We calculated the density of states near the Fermi level and Fermi velocity of 9 crystals that contain platinum. The method was WC, and the program was Quantum ESPRESSO. The results are in the table. The crystal structures had been relaxed with PBE before these calculations. We did not calculate the mean atomic mass. We read it off the chemical formula.

| crystal | structure | mean atomic mass (u) | DOS within 0.2 eV of the Fermi level (states/eV per atom) | mean Fermi velocity (×10⁵ m/s) |
|---|---|---|---|---|
| Al2CuPt | P4mm | 78.1 | 0.256 | 8.43 |
| NiPt | P4/mmm | 126.9 | 1.501 | 3.10 |
| NiPtRu2 | P4mm | 114.0 | 1.247 | 3.68 |
| PtW3 | Cu3Au type | 186.7 | 0.771 | 6.09 |
| Ni2PdPt | P4mm | 104.7 | 1.456 | 2.64 |
| Pd3Pt | Cu3Au type | 128.6 | 1.993 | 2.66 |
| MnFe2Pt | P3m1 | 90.4 | 1.258 | 2.65 |
| Fe3Pt | Cu3Au type | 90.7 | 1.099 | 3.15 |
| PtTe2 | CdI2 type | 150.1 | 0.425 | 5.12 |

Density of states near the Fermi level and Fermi velocity tended to move in opposite directions. A higher density of states near the Fermi level usually came with a lower Fermi velocity. An exception appeared with NiPt. Its density of states near the Fermi level of 1.501 states/eV per atom exceeded the 1.258 states/eV per atom of MnFe2Pt. Its Fermi velocity of 3.10 ×10⁵ m/s was nonetheless higher than that of MnFe2Pt, which was 2.65 ×10⁵ m/s. The density of states near the Fermi level ranged from 0.256 states/eV per atom for Al2CuPt to 1.993 states/eV per atom for Pd3Pt.